Densities of states near the Fermi level of crystals of two elements from calculation

Calculations with PBE in GPAW supplied the densities of states near the Fermi level shown here for 12 crystals of two elements. Geometries come from an earlier relaxation with PBEsol. Only the formula is needed for the mean atomic mass, so it is not a result of the calculations.

```
crystal              DOS within 0.2 eV of the Fermi level (states/eV per atom)  mean atomic mass (u)
WS2 (rutile)                                                               0.5                    83
Pt2Ge (P6_3/mmc)                                                           0.5                   154
Co2Rh (I4/mcm)                                                             1.2                    74
CuPd3 (Cmmm)                                                               1.1                    96
AuSn4 (Ccce)                                                               0.4                   134
Al4Ni3 (C2/m)                                                              0.5                    41
CaIn2 (P6_3/mmc)                                                           0.2                    90
Cu2Pt (cubic Laves)                                                        0.3                   107
TaW (Cmm2)                                                                 0.7                   182
WMo3 (Pmma)                                                                0.6                   118
MoAs (Pnma)                                                                0.6                    85
NiSi (rock salt)                                                           0.6                    43
```

Comparing density of states near the Fermi level with mean atomic mass across the entries reveals no clear pattern. Co2Rh has the highest density of states near the Fermi level in the table, at 1.2 states/eV per atom, and CaIn2 the lowest, at 0.2 states/eV per atom.